Table of minimum direct gap, ionisation energy and electron affinity for films that contain aluminium

What follows is a table of minimum direct gap, ionisation energy and electron affinity for 10 films that contain aluminium, computed with PBE0@PBE in GPAW 26.7.0. Before these calculations, the structures were relaxed with PBEsol, which is a different method from the one used for the values here.

| crystal | crystal structure | film | minimum direct gap (eV) | ionisation energy (eV) | electron affinity (eV) |
|---|---|---|---|---|---|
| GaAl3N4(11-20) | P3m1 | 6.3 Å | 4.49 | 7.11 | 2.6 |
| Al4GeO8(001) | C2/m | 22.7 Å | 4.68 | 8.36 | 3.7 |
| LaAlO3(11-20) | R-3c | 10.7 Å | 6.24 | 7.83 | 1.6 |
| Al2InAsP2(11-20) | P3m1 | 6.0 Å | 1.99 | 6.25 | 4.4 |
| GaAlN2(010) | Pmc2_1 | 16.3 Å | 4.49 | 7.11 | 2.7 |
| Al2Ge2O7(001) | C2/c | 4.6 Å | 5.88 | 8.39 | 2.5 |
| AlSb(11-20) | wurtzite | 10.9 Å | 2.51 | 5.63 | 3.4 |
| AlIn2Sb3(11-20) | P3m1 | 6.8 Å | 1.64 | 5.33 | 4.1 |
| Al2GaP2N(100) | Imm2 | 3.6 Å | 2.88 | 6.31 | 3.4 |
| AlInAsP(010) | Pm | 6.1 Å | 1.79 | 5.99 | 4.3 |

- On the whole, the ionisation energy goes up with the minimum direct gap: where the minimum direct gap is larger, the ionisation energy is mostly higher too.
- The tendency does not hold for LaAlO3(11-20) and Al4GeO8(001). Although LaAlO3(11-20) has a larger minimum direct gap (6.24 eV against 4.68 eV), its ionisation energy (7.83 eV) is lower than that of Al4GeO8(001) (8.36 eV).
- Of the crystals in the table, LaAlO3(11-20) has the largest minimum direct gap (6.24 eV) and AlIn2Sb3(11-20) the smallest minimum direct gap (1.64 eV).
- Averaged over the 3 crystals that contain oxygen, the minimum direct gap is 5.60 eV. For the remaining crystals the mean is 2.83 eV.